The following table holds the density of states near the Fermi level and Fermi velocity of 8 crystals of three elements. The values come from calculations in FLEUR MaX-R8.1 with revPBE. Before these calculations, all structures had been relaxed with r2SCAN.

```
crystal,structure,DOS within 0.2 eV of the Fermi level (states/eV per atom),mean Fermi velocity (×10⁵ m/s)
InCuPd2,P-6m2,0.41,6.4
GaInAs2,R-3m,0.56,7.7
ZrTaC2,R-3m,0.29,7.2
TaVC2,R-3m,0.42,4.8
TiTaC2,R-3m,0.30,6.7
InCuAg2,P-6m2,0.27,10.5
TaInS2,P-6m2,0.35,4.9
GaAlAs2,R-3m,0.51,7.3
```

In this set, the Fermi velocity does not follow the density of states near the Fermi level in any clear way. In the table, the density of states near the Fermi level of GaInAs2 (0.56 states/eV per atom) is the highest, and that of InCuAg2 (0.27 states/eV per atom) the lowest. The 4 crystals that contain tantalum have a mean density of states near the Fermi level of 0.34 states/eV per atom, the others a mean of 0.44 states/eV per atom.